This table lists the density of states near the Fermi level and formation energy of 11 crystals that contain chromium, calculated with LDA in the unnamed code.

```
crystal             DOS within 0.2 eV of the Fermi level (states/eV per atom)  formation energy (eV/atom)
CrB4 (Immm)                                                               0.1                     -0.3496
Cr2SeO (P-4m2)                                                            0.6                     -0.5272
Ti4VCrC4 (C2/m)                                                           0.6                     -0.6033
Cr3Ge (P6_3/mmc)                                                          0.9                      0.0166
Mn2CrGaN (P4/mmm)                                                         0.9                     -0.4637
ZnCr6GeC2 (P4/mmm)                                                        1.0                      0.0512
Cr3Fe3Ir2 (P-6m2)                                                         1.0                     -0.1532
Cr3Co3Ir2 (P-6m2)                                                         1.0                     -0.1124
Mn3Cr3Ir2 (P-6m2)                                                         1.2                     -0.0907
Ta8Cr (I4/mmm)                                                            1.2                      0.0343
Nb8Cr (I4/mmm)                                                            1.3                      0.0392
```

The density of states near the Fermi level and the formation energy broadly increase together: where the density of states near the Fermi level is higher, the formation energy is usually higher. One case that departs from this is Cr3Fe3Ir2, whose density of states near the Fermi level of 1.0 states/eV per atom exceeds the 0.9 states/eV per atom of Cr3Ge, while its formation energy of -0.1532 eV/atom is lower than the 0.0166 eV/atom of Cr3Ge. Of the crystals listed, ZnCr6GeC2 has the highest formation energy (0.0512 eV/atom) and Ti4VCrC4 the lowest (-0.6033 eV/atom).

These calculations do not indicate which of the crystals can actually be made. Some of the entries exist only on paper.